# The mean nearest-neighbour distance, minimum direct gap and surface energy of some films with (110) faces that contain antimony

Below are 8 films with (110) faces that contain antimony. Their mean nearest-neighbour distance, minimum direct gap and surface energy come from calculations with r2SCAN in VASP 6.6.1.

<table>
<tr><th>crystal</th><th>crystal structure</th><th>film</th><th>mean nearest-neighbour distance (Å)</th><th>minimum direct gap (eV)</th><th>surface energy (J/m²)</th></tr>
<tr><td>TiCoSb(110)</td><td>half-Heusler</td><td>12.5 Å</td><td>2.448</td><td>0.387</td><td>1.91</td></tr>
<tr><td>ZrCoSb(110)</td><td>half-Heusler</td><td>8.6 Å</td><td>2.509</td><td>0.291</td><td>1.85</td></tr>
<tr><td>ScNiSb(110)</td><td>half-Heusler</td><td>8.5 Å</td><td>2.530</td><td>0.191</td><td>1.51</td></tr>
<tr><td>YPtSb(110)</td><td>half-Heusler</td><td>4.6 Å</td><td>2.682</td><td>0.227</td><td>1.19</td></tr>
<tr><td>AlSb(110)</td><td>zinc blende</td><td>8.8 Å</td><td>2.659</td><td>1.577</td><td>0.65</td></tr>
<tr><td>GaSb(110)</td><td>zinc blende</td><td>10.8 Å</td><td>2.642</td><td>1.041</td><td>0.57</td></tr>
<tr><td>InSb(110)</td><td>zinc blende</td><td>7.0 Å</td><td>2.836</td><td>1.054</td><td>0.47</td></tr>
<tr><td>Na3Sb(110)</td><td>Fm-3m</td><td>5.3 Å</td><td>3.059</td><td>0.584</td><td>0.37</td></tr>
</table>

There is a trend in the table. Crystals with a larger mean nearest-neighbour distance tend to have a lower surface energy. YPtSb(110) and GaSb(110) go against this trend. The mean nearest-neighbour distance of YPtSb(110) is larger (2.682 Å against 2.642 Å). But its surface energy is higher (1.19 J/m² against 0.57 J/m²). The largest mean nearest-neighbour distance belongs to Na3Sb(110), with 3.059 Å. The smallest mean nearest-neighbour distance belongs to TiCoSb(110), with 2.448 Å.